## Results for crystals that contain cobalt: maximum zone-centre phonon frequency without LO shift, elastic constant C13 and shear modulus

Each row below is one of 20 crystals that contain cobalt, with its maximum zone-centre phonon frequency without LO shift, elastic constant C13 and shear modulus as calculated by MACE using MACE-MPA-0.

```
crystal      structure  max. phonon at Γ, no LO shift (cm⁻¹)  C13 (GPa)  shear modulus (GPa)
CoRu2Mo         P4/mmm                                   175        229                  136
CoMoP2           P-3m1                                   360        157                  101
CoRe6Mo          P-6m2                                   180        226                   96
Co10NiCu          P3m1                                   260        103                   88
FeCoNi2           P4mm                                   248        150                   80
Co3Cu2Pd          P3m1                                   250         82                   79
Al2CoCu         P4/mmm                                   346        131                   71
Co2NiSi2          P3m1                                   427        102                   70
TiAlCoNi          P4mm                                   358        130                   64
Fe2CoNi2          I4mm                                   241        151                   64
VCoNiSi3           R3m                                   331        119                   63
CoCuAgIr          P3m1                                   223         79                   57
TiCoSi2Ge2         R3m                                   385         81                   57
Co3Ag           I4/mmm                                   224        138                   56
YCoCuP2          I-4m2                                   287         61                   55
Fe2Co2NiPd      P4/mmm                                   226        150                   54
Al2CoCu           P3m1                                   334         85                   46
CoNi3Cu2Sn6      P-3m1                                   223         63                   38
KGa9Co2         P6/mmm                                   301         34                   30
La2CoNiSe6         R-3                                   167         54                   18
```

On the whole, elastic constant C13 and shear modulus rise together here: a higher elastic constant C13 usually comes with a higher shear modulus. An example that goes the other way: the elastic constant C13 of Fe2Co2NiPd (150 GPa) is higher than that of Co3Cu2Pd (82 GPa), and still Fe2Co2NiPd has a lower shear modulus, 54 GPa compared with 79 GPa. Fe2CoNi2 and Co10NiCu form another exception. The elastic constant C13 of Fe2CoNi2 is 151 GPa and that of Co10NiCu is 103 GPa, so Fe2CoNi2 has the higher elastic constant C13 of the two. Its shear modulus, however, is lower: 64 GPa for Fe2CoNi2 against 88 GPa for Co10NiCu. The shear modulus spans from 18 GPa for La2CoNiSe6 up to 136 GPa for CoRu2Mo.